### Crystals that contain silicon: calculated net spin moment per atom and density of states near the Fermi level

The table below lists the calculated net spin moment per atom and density of states near the Fermi level of 7 crystals that contain silicon. All values were obtained with LDA in VASP. The crystal structures used here had been relaxed beforehand with a different method, PBEsol.

```
crystal           net moment per atom (μB)  DOS within 0.2 eV of the Fermi level (states/eV per atom)
CaMnSi (P4/nmm)                      0.538                                                       0.74
Mn2SiGe (P2_1)                       0.445                                                       0.83
MnSi (P2_13)                         0.354                                                       0.90
CoSi (CsCl type)                     0.148                                                       0.99
VMnSi2 (P2_1)                        0.120                                                       0.91
Co3Si (P6_3/mmc)                     0.000                                                       1.20
CoRuSiGe (P2_1)                      0.000                                                       0.85
```

The density of states near the Fermi level ranges from 0.74 states/eV per atom for CaMnSi up to 1.20 states/eV per atom for Co3Si. Crystals with a larger net spin moment per atom tend to have a lower density of states near the Fermi level. Compare CoSi with CoRuSiGe. The net spin moment per atom is larger for CoSi (0.148 μB against 0.000 μB), but the density of states near the Fermi level of CoSi is higher (0.99 states/eV per atom against 0.85 states/eV per atom). Of the entries, 4 crystals contain manganese, and their mean density of states near the Fermi level is 0.84 states/eV per atom, whereas the remaining crystals average 1.01 states/eV per atom.